### Density of states near the Fermi level and lattice parameter a for a set of crystals of space group P3m1 that contain sulfur

Listed below are the density of states near the Fermi level and lattice parameter a of 12 crystals of space group P3m1 that contain sulfur, as calculated with PBE+D3(BJ) in GPAW. Of the listed quantities, only the mean atomic mass is not a calculated result, since the formula fixes it.

| crystal | DOS within 0.2 eV of the Fermi level (states/eV per atom) | mean atomic mass (u) | a (Å) |
|---|---|---|---|
| ZrNbTeS3 | 0.78 | 68.0 | 3.43 |
| Ti2TeS3 | 0.63 | 53.3 | 3.36 |
| TaVSe2S2 | 0.61 | 75.7 | 3.30 |
| ZrWTeS3 | 0.61 | 83.1 | 3.31 |
| NaGaSeS | 0.58 | 50.9 | 3.73 |
| TiSnSe2S2 | 0.53 | 64.8 | 3.61 |
| TiMoTe2S2 | 0.42 | 77.2 | 3.39 |
| Ti2TeSeS2 | 0.38 | 61.1 | 3.41 |
| SnTeS | 0.32 | 92.8 | 3.86 |
| Pt3Se5S | 0.23 | 112.5 | 3.74 |
| PtSnSe3S | 0.14 | 97.1 | 3.77 |
| Li2Ga2Se3S | 0.12 | 52.8 | 3.72 |

Across the table, a lower density of states near the Fermi level is mostly found in crystals whose lattice parameter a is larger. For NaGaSeS and Ti2TeSeS2 the tendency is reversed: lattice parameter a 3.73 Å against 3.41 Å, density of states near the Fermi level 0.58 states/eV per atom against 0.38 states/eV per atom, so NaGaSeS has the larger lattice parameter a but the higher density of states near the Fermi level. Likewise, SnTeS has a larger lattice parameter a than Li2Ga2Se3S (3.86 Å and 3.72 Å, respectively), while its density of states near the Fermi level is higher than that of Li2Ga2Se3S (0.32 states/eV per atom against 0.12 states/eV per atom). The highest density of states near the Fermi level in the table belongs to ZrNbTeS3, at 0.78 states/eV per atom, and the lowest to Li2Ga2Se3S, at 0.12 states/eV per atom. With lattice parameter a values of 3.73 Å and 3.72 Å, NaGaSeS and Li2Ga2Se3S are almost alike in this respect. Their density of states near the Fermi level, however, differs clearly, at 0.58 states/eV per atom and 0.12 states/eV per atom.